Computed density, net spin moment per atom and mean nearest-neighbour distance for a set of crystals that contain titanium

The 13 crystals that contain titanium below are listed with their density, net spin moment per atom and mean nearest-neighbour distance, computed by PBE in VASP.

```
crystal       structure  density (g/cm³)  net moment per atom (μB)  mean nearest-neighbour distance (Å)
Ti2CrN3            Immm             5.63                      0.33                                2.080
LuTiB2O6            R-3             5.41                      0.10                                1.543
Ti3NiCu2S8         R-3m             3.94                      0.11                                2.311
TiV2CN2           P-6m2             5.67                      0.22                                2.104
HfTi2VO8             P2             5.15                      0.08                                1.913
TiAu            WC type            11.66                      0.40                                2.850
ZrHfTi2Cr2N6         C2             7.47                      0.35                                2.111
HfTi2NbO8         P-4m2             6.45                      0.08                                1.972
Ti2NbSnO8          Imm2             5.20                      0.02                                1.997
TiTaV2O8             Pm             5.84                      0.25                                1.933
Ti3VO8             C2/m             4.24                      0.08                                1.943
TiMnRh2         Heusler             8.83                      1.20                                2.661
TiBrCl             Fddd             3.99                      0.67                                2.728
```

A larger net spin moment per atom mostly goes with a larger mean nearest-neighbour distance in these crystals. The trend does not hold for LuTiB2O6 relative to Ti2NbSnO8: net spin moment per atom 0.10 μB against 0.02 μB, mean nearest-neighbour distance 1.543 Å against 1.997 Å. The crystal with the larger net spin moment per atom thus has the smaller mean nearest-neighbour distance.